Lattice parameter c, formation energy and effective hole mass of crystals of space group C222

For 9 crystals of space group C222, the lattice parameter c, formation energy and effective hole mass given below were calculated with PBE using VASP. Calculations of this kind do not show whether all of these crystals can be made, and some exist only on paper.

| crystal | c (Å) | formation energy (eV/atom) | hole mass (mₑ) |
|---|---|---|---|
| Ga6P5N | 5.3524 | −0.34 | 0.2 |
| AlGa5As6 | 5.7464 | −0.37 | 0.1 |
| Al4Ga2SbAs4P | 5.7856 | −0.39 | 0.2 |
| Zn6Te4SeS | 6.0002 | −0.53 | 0.2 |
| Al3As2P | 5.6556 | −0.53 | 0.3 |
| Cd10TeSe8S | 6.2180 | −0.60 | 0.1 |
| SnC2O6 | 5.5479 | −0.82 | 2.5 |
| MgZn3Cd2O6 | 4.7956 | −1.47 | 0.4 |
| ZrGe3O8 | 5.4139 | −1.97 | 2.8 |

For the 3 crystals that contain oxygen, the mean effective hole mass is 1.9 mₑ, against 0.2 mₑ for the others. In most cases the formation energy is lower where the effective hole mass is larger. Ga6P5N departs from this: its effective hole mass is larger than that of Cd10TeSe8S (0.2 mₑ against 0.1 mₑ), yet its formation energy is higher (−0.34 eV/atom against −0.60 eV/atom).